The table below lists the change in volume per atom and distance to the site's neighbours of 10 point defects in crystals that contain oxygen, calculated with PET-OMat-S in UPET 0.3.1.

```json
[
  {"crystal": "Si3GeO8", "crystal structure": "P-4", "defect": "B-doped, cell of 24 atoms", "change in volume (%)": -5.869, "mean distance to neighbours (Å)": 1.4736},
  {"crystal": "Ti2SnPbO6", "crystal structure": "P4mm", "defect": "16.7% F", "change in volume (%)": -3.080, "mean distance to neighbours (Å)": 2.0333},
  {"crystal": "Ba2TaRuO6", "crystal structure": "Fm-3m", "defect": "Ge-doped, cell of 40 atoms", "change in volume (%)": -1.153, "mean distance to neighbours (Å)": 1.9731},
  {"crystal": "Nb2O5", "crystal structure": "C2/c", "defect": "H-doped, cell of 28 atoms", "change in volume (%)": -0.233, "mean distance to neighbours (Å)": 2.2248},
  {"crystal": "ZnSnO3", "crystal structure": "R-3", "defect": "Nb-doped, cell of 40 atoms", "change in volume (%)": -0.215, "mean distance to neighbours (Å)": 2.0474},
  {"crystal": "GaInCu2O4", "crystal structure": "P-3m1", "defect": "Ge-doped, cell of 32 atoms", "change in volume (%)": 0.554, "mean distance to neighbours (Å)": 2.0299},
  {"crystal": "Cr3MoO8", "crystal structure": "Pm", "defect": "12.5% N", "change in volume (%)": 0.597, "mean distance to neighbours (Å)": 1.9538},
  {"crystal": "ScBO3", "crystal structure": "R-3c", "defect": "Ge-doped, cell of 40 atoms", "change in volume (%)": 1.371, "mean distance to neighbours (Å)": 1.7795},
  {"crystal": "TiZnO3", "crystal structure": "R-3", "defect": "Ag-doped, cell of 40 atoms", "change in volume (%)": 2.031, "mean distance to neighbours (Å)": 2.3213},
  {"crystal": "SiO2", "crystal structure": "P3_221", "defect": "Nb-doped, cell of 27 atoms", "change in volume (%)": 7.510, "mean distance to neighbours (Å)": 1.9183}
]
```

Of the crystals listed, Nb-doped SiO2 has the largest change in volume per atom, at 7.510 %, while B-doped Si3GeO8 has the smallest, at −5.869 %. The change in volume per atom does not follow the distance to the site's neighbours in any recognisable pattern here.